### Mean nearest-neighbour distance, energy above the bulk and electron affinity of single layers that contain sulfur

For 6 single layers that contain sulfur, the mean nearest-neighbour distance, energy above the bulk and electron affinity below were calculated with vdW-DF-cx using SIESTA.

\begin{tabular}{lrrr}
\hline
crystal & mean nearest-neighbour distance (Å) & energy above the bulk (J/m²) & electron affinity (eV) \\
\hline
Ge2SeS & 2.50 & 0.591 & 3.37 \\
WMoS4 & 2.41 & 0.459 & 4.04 \\
PtSnS4 & 2.44 & 0.388 & 4.98 \\
HfSnS4 & 2.56 & 0.377 & 6.33 \\
HfS2 & 2.54 & 0.361 & 5.26 \\
Sc2Ge2S5 & 2.60 & 0.358 & 4.92 \\
\hline
\end{tabular}

Energy above the bulk and mean nearest-neighbour distance tend to run opposite ways: a higher energy above the bulk mostly means a smaller mean nearest-neighbour distance. Against this, Ge2SeS has a higher energy above the bulk than WMoS4 (0.591 J/m² against 0.459 J/m²) but a larger mean nearest-neighbour distance (2.50 Å against 2.41 Å). The mean nearest-neighbour distance ranges from 2.41 Å for WMoS4 to 2.60 Å for Sc2Ge2S5.